## Computed work function and density of states near the Fermi level across films with (010) faces that contain germanium

This table covers 6 films with (010) faces that contain germanium. Their work function and density of states near the Fermi level come from r2SCAN calculations run in VASP. Before these calculations, all structures had been relaxed with PBE.

\begin{tabular}{lrrrr}
\hline
crystal & crystal structure & film & work function (eV) & DOS within 0.2 eV of the Fermi level (states/eV per atom) \\
\hline
Si2Ge2SnC(010) & Cm & 5.5 Å & 4.545 & 0.282 \\
Pd2SiGe(010) & Pmc2\_1 & 18.8 Å & 4.348 & 0.381 \\
TiSiGe(010) & Imm2 & 7.0 Å & 4.307 & 0.510 \\
NiPdGe(010) & Amm2 & 5.5 Å & 4.662 & 0.423 \\
Ni2Pd2PtSi2Ge(010) & – & 12 Å, Pt at the surface & 4.939 & 0.468 \\
TiGe2(010) & Fddd & 13.0 Å & 4.614 & 0.432 \\
\hline
\end{tabular}

The density of states near the Fermi level and the work function vary here without an evident connection. The highest density of states near the Fermi level in the table belongs to TiSiGe(010), at 0.510 states/eV per atom, and the lowest to Si2Ge2SnC(010), at 0.282 states/eV per atom.